Table of formation energy, density, volume per atom and band gap: crystals that contain fluorine

For 17 crystals that contain fluorine we have calculated the formation energy, density, volume per atom and band gap with PBE, and the runs were done in GPAW 26.7.0. The results are tabulated below.

| crystal | formation energy (eV/atom) | density (g/cm³) | volume per atom (Å³) | band gap (eV) |
|---|---|---|---|---|
| BaSrF4 (P4/mmm) | -3.87 | 4.5 | 18.6 | 6.44 |
| CaF2 (Pmc2_1) | -3.72 | 2.9 | 14.7 | 6.26 |
| CaMgF4 (Pmn2_1) | -3.58 | 3.3 | 11.7 | 6.35 |
| AlF3 (ReO3 type) | -3.49 | 2.9 | 12.2 | 7.31 |
| KMg2ScF8 (Cm) | -3.44 | 2.9 | 13.6 | 5.12 |
| ScGaF6 (R-3) | -3.28 | 3.2 | 14.6 | 6.15 |
| AlTlF4 (I4/mcm) | -2.94 | 5.8 | 14.7 | 4.19 |
| ScCuF4 (R-3m) | -2.77 | 4.2 | 12.3 | 0.68 |
| YTeF (P4/nmm) | -2.53 | 6.3 | 20.8 | 0.55 |
| SnF2 (rutile) | -2.17 | 4.4 | 19.7 | 2.66 |
| CdF2 (fluorite) | -2.16 | 6.1 | 13.7 | 2.89 |
| ZnCdF4 (I4_1/amd) | -2.13 | 5.7 | 12.2 | 2.96 |
| K2OsBrF5 (I4mm) | -2.02 | 3.9 | 21.0 | 0.00 |
| Cd3Br4F2 (I4/mmm) | -1.25 | 4.1 | 31.3 | 1.69 |
| CoNiCl2F2 (Cmmm) | -1.11 | 4.1 | 15.2 | 0.24 |
| CuGePF (P4/mmm) | -0.54 | 5.1 | 15.3 | 0.00 |
| Cu2AsF (P-4m2) | -0.41 | 5.8 | 15.7 | 0.00 |

- By and large, the formation energy falls as the band gap rises. Crystals whose band gap is larger tend to have a formation energy that is lower.
- Compare ZnCdF4 and ScCuF4. Although ZnCdF4 has the larger band gap (2.96 eV, with 0.68 eV for ScCuF4), its formation energy is higher, at -2.13 eV/atom against -2.77 eV/atom.
- Mean band gap: 0.23 eV for the 3 crystals that contain copper, 3.77 eV for all the others.

Volumes from PBE tend to be a little too large, which makes the densities a little too low. Not all of these crystals need exist outside calculations. Some are purely hypothetical, and these results say nothing about whether they can be made.